## Young's modulus, elastic constant C12 and density of crystals of space group P3m1 that contain arsenic

Listed below are 7 crystals of space group P3m1 that contain arsenic together with their Young's modulus, elastic constant C12 and density. The values come from PET-OMat-S calculations performed in UPET.

\begin{tabular}{lrrr}
\hline
crystal & Young's modulus (GPa) & C12 (GPa) & density (g/cm³) \\
\hline
In6SbAs4P & 60.72 & 30.7 & 5.23 \\
Al6As5P & 102.58 & 43.0 & 3.40 \\
Al2GaAs2N & 84.96 & 57.9 & 4.12 \\
AlGa2In3As6 & 74.12 & 36.2 & 4.99 \\
Cs3SbAsBr9 & 11.75 & 6.1 & 3.95 \\
Al2In4Sb3As3 & 60.95 & 30.0 & 4.94 \\
ScAlIn2As4 & 50.51 & 38.9 & 4.48 \\
\hline
\end{tabular}

The elastic constants C12 range from 6.1 GPa for Cs3SbAsBr9 to 57.9 GPa for Al2GaAs2N. A higher Young's modulus usually goes with a higher elastic constant C12 in this table.

Al2In4Sb3As3 and ScAlIn2As4 run counter to this tendency. Al2In4Sb3As3 has the higher Young's modulus of the two, 60.95 GPa against 50.51 GPa, but a lower elastic constant C12, 30.0 GPa against 38.9 GPa. The 3 crystals that contain antimony have a mean elastic constant C12 of 22.3 GPa, compared with 44.0 GPa for the others.

These results do not indicate whether every crystal listed can be made. Some of them exist only on paper.